# Crystals of three elements: mean nearest-neighbour distance, density, minimum direct gap and formation energy

Calculated with rev-vdW-DF2 in VASP, the mean nearest-neighbour distance, density, minimum direct gap and formation energy of 15 crystals of three elements are listed here.

```
crystal,structure,mean nearest-neighbour distance (Å),density (g/cm³),minimum direct gap (eV),formation energy (eV/atom)
K2ICl,Amm2,3.196,2.75,3.84,-1.85
Ge4TeSe3,P2_1/m,2.609,5.51,0.46,-0.19
Hf2TiS6,P-31m,2.469,5.26,0.99,-1.63
ZnIn2S4,R3m,2.459,4.34,0.18,-0.67
ZnGa2S4,I-42m,2.312,3.82,1.87,-0.84
SnPb3O4,I4mm,2.267,8.41,1.89,-1.31
SnPbO2,Pmma,2.258,7.67,0.57,-1.36
ZnPtO2,P4/nmm,2.061,9.81,0.81,-0.64
MgSnO2,Pmm2,2.055,4.25,1.45,-1.94
AlB5P6,Pm,1.995,2.83,0.58,-0.31
AlInO3,R3m,1.948,5.69,2.38,-2.47
ZnSiF6,P4/mmm,1.766,2.94,2.88,-2.62
InPO3,R3m,1.685,5.40,1.10,-1.67
In3B5N8,Pmm2,1.545,4.58,0.33,-0.21
GaB5N6,P-62m,1.493,2.98,3.82,-1.03
```

Broadly, minimum direct gap falls as formation energy rises. An exception is GaB5N6. Its formation energy, −1.03 eV/atom, is higher than that of MgSnO2, −1.94 eV/atom, but its minimum direct gap, 3.82 eV, is larger than the 1.45 eV of MgSnO2. Ge4TeSe3 has the highest formation energy in the table, −0.19 eV/atom. The lowest belongs to ZnSiF6, with −2.62 eV/atom.